# Computed distance to the site's neighbours and change in volume per atom of point defects in crystals that contain tellurium

We report the distance to the site's neighbours and change in volume per atom of 11 point defects in crystals that contain tellurium. All values were obtained from PBEsol calculations performed with the unnamed plane-wave code.

| crystal | crystal structure | defect | mean distance to neighbours (Å) | change in volume (%) |
|---|---|---|---|---|
| InCuTe2 | I-42d | Sb-doped, cell of 32 atoms | 2.638 | -0.3 |
| AlAgSnTe4 | I-4 | Zn-doped, cell of 35 atoms | 2.647 | -1.3 |
| HgZnTe2 | I-42d | Sb-doped, cell of 32 atoms | 2.649 | -0.3 |
| Pb7Te2S5 | C2/m | Cu-doped, cell of 28 atoms | 2.773 | -2.3 |
| Cd7HgTe2Se6 | Amm2 | Cl-doped, cell of 32 atoms | 2.805 | 1.2 |
| Cu5Sn2Te7 | C2 | 20% In | 2.830 | 7.8 |
| Cd4HgTe5 | I-4 | In-doped, cell of 30 atoms | 2.863 | 1.2 |
| GaAgTe2 | I-42d | Sn-doped, cell of 32 atoms | 2.881 | 2.3 |
| Sc2GeTe2Se2 | Imm2 | In-doped, cell of 35 atoms | 2.906 | 1.1 |
| Ag4TeSe5 | I4/m | Bi-doped, cell of 30 atoms | 2.922 | 1.9 |
| Hg4TeSe3 | P3m1 | Bi-doped, cell of 32 atoms | 2.959 | 2.0 |

- The change in volume per atom ranges from -2.3 % for Cu-doped Pb7Te2S5 to 7.8 % for Cu5Sn2Te7 with 20% In.
- In general, the change in volume per atom is larger where the distance to the site's neighbours is larger, although the relation is not strict.
- This tendency is not without exceptions. Although In-doped Sc2GeTe2Se2 has the larger distance to the site's neighbours (2.906 Å against 2.830 Å for Cu5Sn2Te7 with 20% In), its change in volume per atom of 1.1 % is smaller than that of Cu5Sn2Te7 with 20% In, 7.8 %.
- Similarly, Cu-doped Pb7Te2S5 and Sb-doped InCuTe2 depart from the trend: although the distance to the site's neighbours of Cu-doped Pb7Te2S5 is larger (2.773 Å compared with 2.638 Å), its change in volume per atom is smaller (-2.3 % versus -0.3 %).